For this comparison I took 16 point defects in crystals that contain nitrogen and calculated their maximum atomic spin moment and gap between filled and empty levels with PBE, using GPAW.

| crystal | crystal structure | defect | max. spin moment of an atom (μB) | gap between filled and empty levels (eV) |
|---|---|---|---|---|
| Mg2GeSnN4 | Pc | 12.5% C | 0.22 | 0.400 |
| Si3Ge3N8 | C2 | 6.25% O | 0.22 | 0.143 |
| AlN | wurtzite | N interstitial, cell of 37 atoms | 0.21 | 0.253 |
| Si3N4 | P31c | N vacancy (site 1 of 4), cell of 27 atoms | 0.21 | 0.398 |
| AlB2N3 | Imm2 | C-doped, cell of 30 atoms | 0.21 | 0.604 |
| Si2N2O | Cmc2_1 | Sb-doped, cell of 30 atoms | 0.19 | 0.460 |
| Zr3Hf3N4O6 | Cm | 12.5% C | 0.17 | 0.115 |
| Si2GeN4 | Pm | Sb-doped, cell of 28 atoms | 0.16 | 0.000 |
| ScAl4InN6 | Cm | 8.33% Cd | 0.14 | 0.088 |
| AlB5N6 | P31m | N vacancy (site 1 of 3), cell of 35 atoms | 0.12 | 0.309 |
| Mg2SiSnN4 | C2 | Bi-doped, cell of 32 atoms | 0.10 | 0.000 |
| ScAlN2 | P3m1 | Al interstitial, cell of 49 atoms | 0.10 | 0.153 |
| ScAlIn2N4 | P-42m | 25% Cd | 0.08 | 0.000 |
| Na3BN2 | P2_1/c | Na vacancy (4-fold site), cell of 23 atoms | 0.07 | 0.000 |
| Ge3N4 | I-43d | In-doped, cell of 28 atoms | 0.04 | 0.000 |
| Si5GeN8 | R-3m | In-doped, cell of 56 atoms | 0.03 | 0.000 |

I see a general tendency for the gap between filled and empty levels to be larger when the maximum atomic spin moment is larger. It is a tendency, not a law. Si3Ge3N8 with 6.25% O and Sb-doped Si2N2O break the pattern. With 0.22 μB, Si3Ge3N8 with 6.25% O has the larger maximum atomic spin moment (against 0.19 μB for Sb-doped Si2N2O), while its gap between filled and empty levels of 0.143 eV is smaller than the 0.460 eV of Sb-doped Si2N2O.